Here we list volume per atom and density for 9 crystals with the cubic Laves structure. The calculations used PBE and were run in VASP. The mean atomic mass is not a calculated result. It follows from the formula.

| crystal | mean atomic mass (u) | volume per atom (Å³) | density (g/cm³) |
|---|---|---|---|
| Ca2Ta | 87 | 27.4 | 5.27 |
| InSe2 | 91 | 25.4 | 5.94 |
| Tm2Ta | 173 | 24.5 | 11.74 |
| ZrHf2 | 149 | 23.2 | 10.68 |
| Zr2Nb | 92 | 21.5 | 7.08 |
| Ag2Au | 138 | 18.8 | 12.16 |
| Ge2N | 53 | 16.8 | 5.25 |
| Al2Fe | 37 | 14.7 | 4.13 |
| InO2 | 49 | 13.5 | 6.03 |

The highest density belongs to Ag2Au (12.16 g/cm³). The lowest density belongs to Al2Fe (4.13 g/cm³). Crystals with a higher density mostly have a higher mean atomic mass as well. There are exceptions. One exception is InO2. It has a higher density than Ca2Ta (6.03 g/cm³ against 5.27 g/cm³), but its mean atomic mass is lower (49 u against 87 u). Although its atoms weigh more, Ca2Ta is less dense than InO2. Its volume per atom is larger, 27.4 Å³ against 13.5 Å³. Density depends only on mass and volume per atom, so this is the reason.